The table lists the mean nearest-neighbour distance and density of 16 crystals of space group P2_1/m, calculated with PET-OMAD-S in UPET 0.3.1. Unlike the other columns, the mean atomic mass was not calculated but taken from the formula.

```
crystal     mean atomic mass (u)  mean nearest-neighbour distance (Å)  density (g/cm³)
Ta3VC4                      80.2                               2.1528            12.76
TaV                        115.9                               2.6249            12.48
AlAu                       112.0                               2.5868            10.94
HfTiSi2                     70.6                               2.5154             7.48
PdSnTe2                    120.1                               2.6846             7.38
Ni2SiGe                     54.5                               2.2945             7.26
CdBiBrO2                    86.7                               2.2800             7.25
ZrTi2FeNi2                  60.0                               2.4933             7.12
Si2PbN4                     45.6                               1.7857             5.84
GeSn                        95.7                               2.5828             5.58
Ga2AsP                      61.3                               2.3631             4.73
MgSnO2                      43.8                               2.0344             4.53
NaScTeS                     56.9                               2.7432             4.00
RbHO                        34.2                               1.5682             3.44
Si2GeP4                     36.1                               2.2619             2.76
NaHO                        13.3                               1.4226             2.14
```

NaScTeS shows the largest mean nearest-neighbour distance, 2.7432 Å. At the other end, NaHO has the smallest mean nearest-neighbour distance, 1.4226 Å. In most cases, the crystals with the higher mean atomic mass also have the larger mean nearest-neighbour distance. CdBiBrO2 and NaScTeS run against this tendency. CdBiBrO2 has the higher mean atomic mass of the two (86.7 u against 56.9 u), yet its mean nearest-neighbour distance is smaller (2.2800 Å against 2.7432 Å).

These calculations do not establish that every crystal considered here can be made. Some are known only on paper.